We calculated band gap, electron affinity and ionisation energy for 8 films with (11-20) faces with HISS, using the unnamed plane-wave code. The table gives the results. The calculations use structures relaxed with r2SCAN.

| crystal | crystal structure | film | band gap (eV) | electron affinity (eV) | ionisation energy (eV) |
|---|---|---|---|---|---|
| MnNiF6(11-20) | R-3 | 12.4 Å | 0.762 | 9.028 | 9.79 |
| GaInF6(11-20) | R-3 | 10.3 Å | 6.831 | 5.415 | 12.25 |
| Al3GaP2N2(11-20) | P3m1 | 8.7 Å | 2.326 | 3.475 | 5.80 |
| Al3InBAs5(11-20) | R3m | 7.9 Å | 1.839 | 3.938 | 5.78 |
| ZnMoN2(11-20) | P6_3/mmc | 7.2 Å | 1.117 | 3.351 | 4.47 |
| PbTe(11-20) | NiAs type | 9.0 Å | 1.166 | 3.801 | 4.97 |
| Ga4BSb2As3(11-20) | R3m | 4.0 Å | 2.179 | 3.568 | 5.75 |
| CuSiAsS(11-20) | R3m | 9.4 Å | 1.244 | 4.766 | 6.01 |

The ionisation energy is highest for GaInF6(11-20), at 12.25 eV, and lowest for ZnMoN2(11-20), at 4.47 eV. In most cases, the ionisation energy increases as the electron affinity does. PbTe(11-20) departs from this. Its electron affinity is larger than that of Al3GaP2N2(11-20) (3.801 eV against 3.475 eV), yet its ionisation energy is lower (4.97 eV against 5.80 eV).